The table below lists 10 crystals that contain sulfur with their minimum optical phonon frequency, density and mean nearest-neighbour distance, all calculated with MACE-MPA-0 in MACE.

```
crystal             min. optical phonon at Γ (cm⁻¹)  density (g/cm³)  mean nearest-neighbour distance (Å)
Na2LaLuS4 (C2/m)                              71.71              4.2                               2.7871
Ge2SnS3 (P4/mmm)                            -121.66              4.6                               2.7188
Zr3HfS8 (Pmmm)                              -110.81              4.8                               2.6983
Mg5TeSeS3 (Imm2)                              47.41              2.7                               2.5363
Li2ScBiS4 (C2/m)                              65.61              4.1                               2.6431
Lu2Se2S (P-6m2)                               20.73              6.3                               2.7330
TiSn3Se2S6 (Cm)                               46.86              4.4                               2.5355
GaIn3Te2S2 (F222)                            -62.05              5.1                               2.8305
NbSnPb2S6 (P4/mmm)                          -159.94              5.6                               2.6271
Mg6CuS7 (R-3m)                                23.11              2.9                               2.5769
```

There is a general tendency for the minimum optical phonon frequency to be lower in crystals whose density is higher. An exception appears with Lu2Se2S and Ge2SnS3. The minimum optical phonon frequency of Lu2Se2S is higher (20.73 cm⁻¹, against -121.66 cm⁻¹ for Ge2SnS3), even though Lu2Se2S has the higher density (6.3 g/cm³, against 4.6 g/cm³). Likewise, Na2LaLuS4 and Mg5TeSeS3 do not follow the tendency. With 4.2 g/cm³, the density of Na2LaLuS4 is higher than the 2.7 g/cm³ of Mg5TeSeS3, but its minimum optical phonon frequency of 71.71 cm⁻¹ is higher than the 47.41 cm⁻¹ found for Mg5TeSeS3. Among these crystals, Lu2Se2S has the highest density, at 6.3 g/cm³, and Mg5TeSeS3 the lowest density, at 2.7 g/cm³.

The negative values in the phonon table should not be read literally. They represent imaginary frequencies, which signal that this form of the structure is not stable.